Computed electron affinity and minimum direct gap: films with (001) faces

The table lists electron affinity and minimum direct gap for 12 films with (001) faces, calculated with PBEsol in Quantum ESPRESSO 7.5.

```
crystal        crystal structure                     film  electron affinity (eV)  minimum direct gap (eV)
Rb2CaH3F(001)                  –   15 Å, F at the surface                     0.7                      3.3
PdPtSe4(001)              P2_1/c                    5.9 Å                     4.2                      1.1
SiGe(001)                   Pmma          5.5 Å, H-capped                     3.4                      1.8
Ga2AsP(001)                 C2/m                    6.7 Å                     4.4                      0.6
SiGeN2O(001)                P2_1                   14.4 Å                     3.8                      3.0
Sn(001)                  diamond          4.9 Å, H-capped                     3.7                      1.7
AlGaInN3(001)               P2_1                    9.8 Å                     4.5                      1.6
NaAgCl2(001)                   –  11 Å, Na at the surface                     3.0                      3.1
Ge(001)                  diamond         21.3 Å, H-capped                     4.0                      0.4
Sr2TiO4(001)              I4/mmm                    6.3 Å                     2.1                      2.1
Si(001)                     C2/m         17.3 Å, H-capped                     4.2                      0.9
TeO2(001)               P4_32_12                    5.6 Å                     4.8                      1.4
```

Rb2CaH3F(001) shows the largest minimum direct gap here (3.3 eV), while Ge(001) shows the smallest (0.4 eV). Where the minimum direct gap is larger, the electron affinity is usually smaller. This does not hold for AlGaInN3(001) and Ge(001). Although AlGaInN3(001) has the larger minimum direct gap (1.6 eV against 0.4 eV), its electron affinity of 4.5 eV is larger than the 4.0 eV of Ge(001). In a further exception, the minimum direct gap of SiGeN2O(001) is larger than that of SiGe(001), 3.0 eV against 1.8 eV, while its electron affinity is larger, 3.8 eV against 3.4 eV.